**Table: band gap, effective hole mass, density and mean nearest-neighbour distance for crystals of three elements**

This table holds the band gap, effective hole mass, density and mean nearest-neighbour distance for 8 crystals of three elements. None of it is measured: the numbers were computed with rev-vdW-DF2, using VASP 6.6.1.

```
crystal   structure  band gap (eV)  hole mass (mₑ)  density (g/cm³)  mean nearest-neighbour distance (Å)
MnBi2Te4       R-3m            0.4            0.27            7.386                               2.9950
WMoSe4         C2/m            0.9            0.97            8.018                               2.5416
WMo2Se6          Cm            0.9            0.94            7.634                               2.5401
WTeS             Cm            0.9            1.11            8.596                               2.5203
HfPtS4         P2/m            0.7            0.58            6.840                               2.4518
LaScO3        P-6m2            1.5            1.55            4.130                               2.2245
TiSi3C4        P3m1            1.0            0.73            3.374                               1.9114
CdH2O2        P-3m1            1.6            1.18            4.845                               1.2491
```

No crystal in the table has a band gap above that of CdH2O2 (1.6 eV) or below that of MnBi2Te4 (0.4 eV). Crystals with a larger band gap tend to have a larger effective hole mass as well, though this is a tendency and not a strict rule. For TiSi3C4 and WMoSe4 the rule breaks down. The band gap is 1.0 eV for TiSi3C4 and 0.9 eV for WMoSe4, while the effective hole mass is 0.73 mₑ for TiSi3C4 and 0.97 mₑ for WMoSe4, so the effective hole mass of TiSi3C4 is smaller.